Elastic constant C44, Young's modulus and minimum direct gap for crystals of space group R-3

This page gathers elastic constant C44, Young's modulus and minimum direct gap for 15 crystals of space group R-3. None of these numbers are measured. They come from PBEsol calculations run in the unnamed plane-wave code. We list the mean atomic mass for reference. It is obtained from the formula alone.

```
crystal    C44 (GPa)  Young's modulus (GPa)  minimum direct gap (eV)  mean atomic mass (u)
Al3GaO6           86                 294.10                     4.85                    25
Li2NbVO6         107                 251.50                     1.39                    25
MgNiO3            92                 231.69                     1.21                    26
Ga2O3             62                 223.20                     2.92                    37
ScGaO3            84                 216.82                     4.40                    33
Sc2O3             68                 212.59                     4.15                    28
MgHfO3            71                 198.92                     5.03                    50
Li2NbBiO6         91                 193.36                     1.78                    41
TaNbAg2O6         72                 183.41                     1.50                    59
Lu2CdSiO6         44                 147.32                     3.65                    59
CaPbO3            47                 121.37                     1.81                    59
HfZnO3            27                 110.77                     4.15                    58
MgGeS3            29                  88.20                     1.04                    39
GaInF6            49                  65.25                     4.53                    37
NbGaCl6           10                  16.33                     0.98                    47
```

The highest elastic constant C44 in the table belongs to Li2NbVO6 (107 GPa). The lowest elastic constant C44 belongs to NbGaCl6 (10 GPa). On the whole, a higher elastic constant C44 goes with a higher Young's modulus in this table. Expect some exceptions. An example that breaks the pattern: Li2NbBiO6 (elastic constant C44 91 GPa, Young's modulus 193.36 GPa) and Ga2O3 (elastic constant C44 62 GPa, Young's modulus 223.20 GPa). Although the elastic constant C44 of Li2NbBiO6 is higher, its Young's modulus is lower. Taking only the 12 crystals that contain oxygen, the mean elastic constant C44 comes to 71 GPa. The rest of the table gives 29 GPa.